Here we have 8 crystals that contain calcium. Their band gaps were computed with PBEsol, using GPAW. The crystal structures had been relaxed beforehand, using LDA. The mean atomic mass column is not a result of the calculations but follows from the formula.

```
crystal,structure,band gap (eV),mean atomic mass (u)
CaF2,fluorite,7.54,26.02
CaCdSi2O6,C2/c,3.63,30.47
CaClF,half-Heusler,6.18,31.51
CaWO4,I4_1/a,4.08,47.99
SrCaHf2O6,P4/mmm,3.69,58.07
Ca2LiLaTi4O12,I4/mmm,1.99,30.47
CaCeCoO4,Aem2,0.00,43.30
Ca2WMoO8,I-4,3.54,40.66
```

- In this table, the band gap and the mean atomic mass show no clear relation to each other.
- The band gap hardly separates CaCdSi2O6 (3.63 eV) from SrCaHf2O6 (3.69 eV), while the mean atomic mass does: 30.47 u for CaCdSi2O6, 58.07 u for SrCaHf2O6.
- Looking at the band gap, CaF2 sits at the top with 7.54 eV, while CaCeCoO4 is at the bottom with 0.00 eV.

The band gaps here come from PBEsol, which usually gives smaller values than measured. These calculations say nothing about whether every crystal here can actually be made. Some are known only on paper.